**Calculated values of density, density of states near the Fermi level and volume per atom, crystals of two elements**

For 7 crystals of two elements, the density, density of states near the Fermi level and volume per atom were calculated with revTPSS in VASP 6.6.1. The results are given below.

| crystal | density (g/cm³) | DOS within 0.2 eV of the Fermi level (states/eV per atom) | volume per atom (Å³) |
|---|---|---|---|
| NiCu (R-3m) | 9.50 | 0.8 | 10.679 |
| MnNi3 (Cu3Au type) | 8.86 | 0.8 | 10.823 |
| NiPd (WC type) | 10.73 | 1.8 | 12.776 |
| NbN (zinc blende) | 6.51 | 0.7 | 13.640 |
| ScGa2 (P6/mmm) | 6.00 | 0.4 | 17.025 |
| SrAl2 (cubic Laves) | 3.38 | 0.5 | 23.194 |
| ScSb (rock salt) | 5.56 | 0.2 | 24.902 |

At 10.73 g/cm³, the density of NiPd is the highest in the set. The density of SrAl2, 3.38 g/cm³, is the lowest. The density of states near the Fermi level mostly increases along with the density, with some exceptions.

Compare ScGa2 and SrAl2: the density is 6.00 g/cm³ for ScGa2 and 3.38 g/cm³ for SrAl2, so ScGa2 has the higher density. Its density of states near the Fermi level is nevertheless lower, at 0.4 states/eV per atom against 0.5 states/eV per atom. Averaged over the 3 crystals that contain nickel, the density is 9.70 g/cm³. For the rest of the table the mean is 5.36 g/cm³.